Using SIESTA at the LDA level, we calculated the formation energy, density of states near the Fermi level and mean nearest-neighbour distance of 8 crystals that contain antimony. The results are tabulated below.

| crystal | structure | formation energy (eV/atom) | DOS within 0.2 eV of the Fermi level (states/eV per atom) | mean nearest-neighbour distance (Å) |
|---|---|---|---|---|
| NiAgSbCl | R3m | -0.1167 | 0.5 | 2.4907 |
| Sb2POF | P4/nmm | -1.0692 | 0.1 | 2.4257 |
| ZrZn4Sb2P2 | P4/mmm | -0.1244 | 0.2 | 2.4780 |
| WSbI | P-6m2 | 0.3875 | 0.9 | 2.7851 |
| GaSb3Te5S | R3m | -0.1601 | 0.2 | 2.9091 |
| AuSb4 | C2/c | 0.1031 | 0.4 | 2.8081 |
| MgSiSb2 | R3m | 0.1212 | 0.3 | 2.6031 |
| SiSbI | P3m1 | -0.0512 | 0.5 | 2.7813 |

On the whole, the formation energy tends to rise with the density of states near the Fermi level. NiAgSbCl and MgSiSb2 go against this tendency. NiAgSbCl has the higher density of states near the Fermi level (0.5 states/eV per atom against 0.3 states/eV per atom), yet its formation energy is lower (-0.1167 eV/atom against 0.1212 eV/atom). At 0.9 states/eV per atom, the density of states near the Fermi level of WSbI is the highest in the set. At the other end, Sb2POF has a density of states near the Fermi level of 0.1 states/eV per atom.